For 8 crystals of space group P-3m1 that contain gold, we calculated lattice parameter c, bulk modulus and volume per atom with PBEsol in Quantum ESPRESSO. The results are in the table.

| crystal | c (Å) | bulk modulus (GPa) | volume per atom (Å³) |
|---|---|---|---|
| CsAu3Se2 | 5.41 | 13.50 | 29.41 |
| KAu3Se2 | 5.32 | 18.30 | 26.80 |
| Y3Cu2Au | 6.03 | 85.07 | 20.90 |
| CuAuSn2 | 5.23 | 93.01 | 20.26 |
| Sc3Au2Pt | 5.76 | 128.72 | 18.30 |
| Sc3Au2Rh | 5.79 | 126.09 | 18.02 |
| Sc3AuPt2 | 5.71 | 139.34 | 17.77 |
| Sc3AuRh2 | 5.65 | 138.44 | 17.11 |

Sc3AuPt2 has the highest bulk modulus, at 139.34 GPa. CsAu3Se2 has the lowest bulk modulus, at 13.50 GPa. In most cases, the crystal with the higher bulk modulus has the smaller volume per atom. Not all crystals follow this. Sc3Au2Pt has a higher bulk modulus than Sc3Au2Rh, 128.72 GPa against 126.09 GPa. Its volume per atom, 18.30 Å³, is still larger than the 18.02 Å³ of Sc3Au2Rh. Of the crystals, 4 contain scandium. Their mean bulk modulus is 133.15 GPa, against 52.47 GPa for the others.